The following table summarizes calculated lattice parameter b, mean nearest-neighbour distance, band gap and density for 7 crystals of space group I2_12_12_1. The calculations employed r2SCAN as implemented in GPAW.

```
crystal	b (Å)	mean nearest-neighbour distance (Å)	band gap (eV)	density (g/cm³)
GeSeS	5.917	2.281	2.216	3.9
AlGaAsP	5.583	2.396	1.793	3.9
CdAsP	7.624	2.427	0.826	5.1
ZnSiSbAs	5.851	2.465	0.713	5.0
CdSiSbAs	6.187	2.513	0.510	5.2
HgSiSbAs	6.191	2.524	0.000	6.5
CdPbAsP	6.137	2.610	0.000	6.2
```

The largest lattice parameter b in the table, 7.624 Å, belongs to CdAsP, and the smallest, 5.583 Å, to AlGaAsP. With some exceptions, the crystals with a larger lattice parameter b also show a higher density. This tendency is not without exceptions. Although CdAsP has the larger lattice parameter b (7.624 Å against 6.137 Å for CdPbAsP), its density of 5.1 g/cm³ is lower than that of CdPbAsP, 6.2 g/cm³. The lattice parameter b of CdSiSbAs (6.187 Å) is close to that of HgSiSbAs (6.191 Å), whereas their density values, 5.2 g/cm³ and 6.5 g/cm³, are distinctly different.